### Band gap, refractive index and minimum optical phonon frequency calculated for crystals of two elements

For 6 crystals of two elements, the band gap, refractive index and minimum optical phonon frequency were calculated with r2SCAN+D3(BJ)-ATM, using the unnamed code. The results are given in the table below.

<table>
<tr><th>crystal</th><th>structure</th><th>band gap (eV)</th><th>long-wavelength refractive index</th><th>min. optical phonon at Γ (cm⁻¹)</th></tr>
<tr><td>HfS2</td><td>P2_1/c</td><td>1.2</td><td>3.093</td><td>75.9</td></tr>
<tr><td>ZnSe</td><td>P4_2/mnm</td><td>2.1</td><td>2.454</td><td>14.6</td></tr>
<tr><td>C5Br4</td><td>P2_1/c</td><td>2.1</td><td>1.876</td><td>16.6</td></tr>
<tr><td>Rb2Se</td><td>antifluorite</td><td>2.2</td><td>1.764</td><td>78.6</td></tr>
<tr><td>V2O5</td><td>Pmmn</td><td>2.1</td><td>2.266</td><td>64.3</td></tr>
<tr><td>SiO2</td><td>P3_221</td><td>6.7</td><td>1.551</td><td>133.4</td></tr>
</table>

Of the crystals in the table, SiO2 has the largest band gap, at 6.7 eV, and HfS2 has the smallest, at 1.2 eV. In most cases, a higher refractive index goes together with a smaller band gap.